# Crystals of three elements and their formation energy, volume per atom and minimum direct gap

So what we're looking at is formation energy, volume per atom and minimum direct gap for 7 crystals of three elements, all calculated with PBEsol in VASP 6.6.1.

| crystal | structure | formation energy (eV/atom) | volume per atom (Å³) | minimum direct gap (eV) |
|---|---|---|---|---|
| TaAlO4 | I-4m2 | -2.9638 | 11.479 | 2.5 |
| MgNb2O6 | Pbcn | -2.8535 | 11.271 | 3.6 |
| CeSnO4 | C2/c | -2.5725 | 12.850 | 1.9 |
| ScGaN2 | P-3m1 | -1.1143 | 10.319 | 0.9 |
| Cd5TeSe4 | Imm2 | -0.5172 | 29.342 | 0.3 |
| GaB2As3 | Imm2 | -0.0084 | 16.238 | 0.7 |
| B2SbAs | Cm | 0.2380 | 15.715 | 0.6 |

A crystal with a higher formation energy here usually has a smaller minimum direct gap, though it isn't a strict rule. Against the trend, MgNb2O6 has a higher formation energy than TaAlO4, -2.8535 eV/atom against -2.9638 eV/atom, and a minimum direct gap that is larger, 3.6 eV against 2.5 eV. The 3 crystals that contain oxygen have a mean minimum direct gap of 2.7 eV, and the rest have one of 0.6 eV. Among these crystals, MgNb2O6 has the largest minimum direct gap, 3.6 eV, while Cd5TeSe4 has the smallest, 0.3 eV.